# Computed effective hole mass, effective electron mass, volume per atom and formation energy for a set of crystals of three elements

Each row of the table corresponds to one of 9 crystals of three elements and gives its effective hole mass, effective electron mass, volume per atom and formation energy. The values were calculated with PBEsol using VASP.

```
crystal,structure,hole mass (mₑ),electron mass (mₑ),volume per atom (Å³),formation energy (eV/atom)
YAlN2,Pm,0.564,0.335,11.745,-1.404
ScAl3N4,Pm,2.995,0.328,11.320,-1.522
LuTaO4,Immm,0.951,1.477,12.751,-3.240
RbPbBr3,cubic perovskite,0.134,0.191,40.271,-1.343
Ag2SiO3,Cmcm,1.117,0.670,14.207,-1.421
BaCa2P2,Cmc2_1,0.518,0.353,28.410,-1.098
MgCd2S3,Pmn2_1,0.608,0.174,24.007,-0.883
Mg5SeS4,R3m,0.701,0.239,23.210,-1.371
SiSnSe4,C2,0.944,0.366,30.603,-0.247
```

Looking at the volume per atom and the formation energy side by side, the two tend to increase together: a larger volume per atom mostly comes with a higher formation energy. An example that runs the other way is RbPbBr3, whose volume per atom of 40.271 Å³ is larger than the 24.007 Å³ of MgCd2S3, while its formation energy, -1.343 eV/atom, is lower than the -0.883 eV/atom found for MgCd2S3. Among the crystals listed, the highest formation energy belongs to SiSnSe4 (-0.247 eV/atom) and the lowest formation energy to LuTaO4 (-3.240 eV/atom).